This section reports calculated net spin moment per atom and lattice parameter a for 15 crystals of space group P31m that contain oxygen. All values come from PBE+U calculations carried out in VASP.

| crystal | net moment per atom (μB) | a (Å) |
|---|---|---|
| V3Mn2Tl3O14 | 0.182 | 8.71 |
| Cs3Co5O9 | 0.235 | 9.12 |
| Cs3Cr5O9 | 0.882 | 9.14 |
| Mn5In3O14 | 0.727 | 9.39 |
| Rb3Cr5O9 | 0.882 | 9.03 |
| V5In3O14 | 0.000 | 8.84 |
| Sr5MgV3O12 | 0.143 | 9.89 |
| Mn5Tl3O14 | 0.455 | 8.65 |
| V2Mn3In3O14 | 0.545 | 9.52 |
| Cr5Fe3O14 | 0.909 | 8.57 |
| K3Nb3Ni2O12 | 0.300 | 9.62 |
| Na3V5O14 | 0.000 | 8.77 |
| Rb3V3B2O12 | 0.000 | 8.25 |
| K3V3C2O12 | 0.100 | 8.74 |
| Sr5NiSn3O12 | 0.095 | 10.20 |

In this table the lattice parameter a and the net spin moment per atom vary without any obvious connection to one another. The net spin moments per atom of Cs3Co5O9 and Cs3Cr5O9, at 0.235 μB and 0.882 μB, are well apart, even though their lattice parameters a are nearly equal at 9.12 Å and 9.14 Å. Of the crystals listed, Sr5NiSn3O12 has the largest lattice parameter a, at 10.20 Å, and Rb3V3B2O12 the smallest lattice parameter a, at 8.25 Å.